We use SevenNet to calculate, with SevenNet-0, the defect formation energy, maximum shift of a host atom and outward shift of the neighbours of 14 point defects in crystals that contain niobium. The table collects the results.

```
crystal     crystal structure                                               defect  defect formation energy (eV)  max. shift of a host atom (Å)  mean outward shift of neighbours (Å)
MgTaNbO6              P-42_1m                         Mg vacancy, cell of 35 atoms                          8.28                            0.2                                  0.11
Hf2Ta3NbC6                 Pm    Hf-on-Ta antisite (site 3 of 3), cell of 24 atoms                         -0.78                            0.0                                  0.03
Ti4Nb3Al9              P4/mmm    Al-on-Ti antisite (site 2 of 3), cell of 32 atoms                         -0.21                            0.1                                  0.00
LaYNb2O8                   C2            O vacancy (site 3 of 4), cell of 23 atoms                          6.01                            0.3                                  0.18
NbCo4Pt                 F-43m                  Pt-on-Co antisite, cell of 24 atoms                         -0.43                            0.2                                  0.11
Nb2CS                P6_3/mmc                          S vacancy, cell of 31 atoms                          1.92                            0.1                                 -0.11
Y2TaNbO8                   C2            O vacancy (site 3 of 4), cell of 23 atoms                          6.50                            0.6                                  0.56
TaNbC                    P2/m                         Ta vacancy, cell of 23 atoms                          3.94                            0.1                                  0.07
NbWC2                   P-6m2                   W-on-Nb antisite, cell of 32 atoms                          0.47                            0.2                                 -0.03
TaNbO5                   Amm2            O vacancy (site 5 of 5), cell of 27 atoms                          4.74                            0.3                                  0.31
Ti2NbSi2               P4/mbm                         Si vacancy, cell of 29 atoms                          2.81                            0.1                                 -0.02
TaNb3C4                 Pm-3m  C vacancy (next to 4 Nb and 2 Ta), cell of 31 atoms                          0.26                            0.1                                  0.10
HfTa2Nb2C5                 Cm            C vacancy (site 1 of 5), cell of 29 atoms                          0.88                            0.1                                  0.08
Sr2TiNbO6               Fm-3m                          O vacancy, cell of 29 atoms                          5.71                            0.2                                  0.03
```

Crystals with a larger maximum shift of a host atom mostly have a higher defect formation energy as well. The tendency fails for the Pt-on-Co antisite in NbCo4Pt against the S vacancy in Nb2CS: the maximum shift of a host atom of the Pt-on-Co antisite in NbCo4Pt is larger (0.2 Å versus 0.1 Å), and still its defect formation energy is lower (-0.43 eV versus 1.92 eV).

All defects here carry no charge. We compute their energies for atoms exchanged with the pure elements.